Below are net spin moment per atom, mean nearest-neighbour distance and in-plane Young's modulus for 8 single layers. All numbers come from our own PBE calculations in SIESTA 5.4.2.

| crystal | net moment per atom (μB) | mean nearest-neighbour distance (Å) | in-plane Young's modulus (N/m) |
|---|---|---|---|
| NiBrCl | 0.667 | 2.46 | 44.98 |
| MnI2 | 1.667 | 2.93 | 28.62 |
| FeBrCl | 1.333 | 2.53 | 37.07 |
| MnCl2 | 1.667 | 2.56 | 31.92 |
| VCl3 | 0.500 | 2.39 | 24.89 |
| CrCl3 | 0.750 | 2.36 | 34.92 |
| CoBrCl | 1.000 | 2.50 | 28.75 |
| VCrCl6 | 0.625 | 2.37 | 29.21 |

The net spin moment per atom and the mean nearest-neighbour distance tend to rise together here: a larger net spin moment per atom usually comes with a larger mean nearest-neighbour distance. Compare CrCl3 with VCl3: the net spin moment per atom of CrCl3 is larger (0.750 μB against 0.500 μB), and still its mean nearest-neighbour distance is smaller, at 2.36 Å against 2.39 Å.